## Calculated volume per atom, Fermi velocity and density of crystals of two elements

Using VASP 6.6.1 with MS2, we calculated the volume per atom, Fermi velocity and density of 13 crystals of two elements. Here are the numbers. We list the mean atomic mass for reference. It is taken from the formula rather than computed.

```
crystal    structure  volume per atom (Å³)  mean atomic mass (u)  mean Fermi velocity (×10⁵ m/s)  density (g/cm³)
SnSb       rock salt                  28.0                120.23                          13.658            7.133
PtBi       NiAs type                  22.5                202.03                           8.888           14.929
AuPt         WC type                  15.9                196.03                           7.242           20.506
AlRu       CsCl type                  13.2                 64.03                           5.569            8.044
CdO        rock salt                  13.1                 64.20                           2.211            8.113
BiSb       NiAs type                  31.4                165.37                           7.604            8.758
InP        rock salt                  20.5                 72.90                           7.010            5.901
Hg2Pt         P4/mmm                  21.8                198.75                           9.456           15.150
LuH2        fluorite                  10.3                 59.00                           7.404            9.519
BiSb     zinc blende                  43.1                165.37                           5.829            6.366
InP          WC type                  21.2                 72.90                           8.676            5.705
TaMo       CsCl type                  16.4                138.45                           7.961           13.989
ZrN        rock salt                  12.0                 52.62                          10.441            7.297
```

The volume per atom and the Fermi velocity appear unrelated in this table, at least in any clear way. Of all the crystals listed, SnSb has the highest Fermi velocity at 13.658 ×10⁵ m/s, while CdO has the lowest at 2.211 ×10⁵ m/s.